For 18 crystals that contain selenium, the elastic constant C13 and entropy at 298 K below were computed with PBEsol using VASP 6.6.1.

| crystal | structure | C13 (GPa) | entropy at 298 K (J/(K·mol of atoms)) |
|---|---|---|---|
| TiSe | WC type | 90.1 | 26 |
| AlCuSe2 | I-42d | 61.6 | 34 |
| Cd3TeSe2 | P-3m1 | 50.5 | 47 |
| MgPb2Se3 | P-3m1 | 44.0 | 45 |
| SnPbTeSe | R3m | 38.7 | 50 |
| HgCdSe2 | R3m | 36.9 | 46 |
| MgHgSe2 | R3m | 33.9 | 41 |
| CdHgTeSe | R3m | 31.8 | 48 |
| CdHgTeSe | P3m1 | 31.8 | 49 |
| KCu2Se2 | I4/mmm | 31.8 | 41 |
| AlInCdSe4 | I-4 | 25.7 | 38 |
| CsBiSe2 | R-3m | 24.8 | 49 |
| RbLaSe2 | R-3m | 21.5 | 44 |
| GeSe2 | I-42d | 20.9 | 39 |
| Sc2CdSe4 | I-4 | 19.6 | 41 |
| ZrSnSe4 | I-4 | 14.4 | 45 |
| SnPb2Se2S | I4mm | 12.7 | 47 |
| KInSe2 | I4/mcm | 8.6 | 43 |

At the extremes of elastic constant C13 stand TiSe with 90.1 GPa and KInSe2 with 8.6 GPa. These data show no clear trend of entropy at 298 K with elastic constant C13. Whether every crystal here can be made is not shown by such calculations, and some exist only on paper.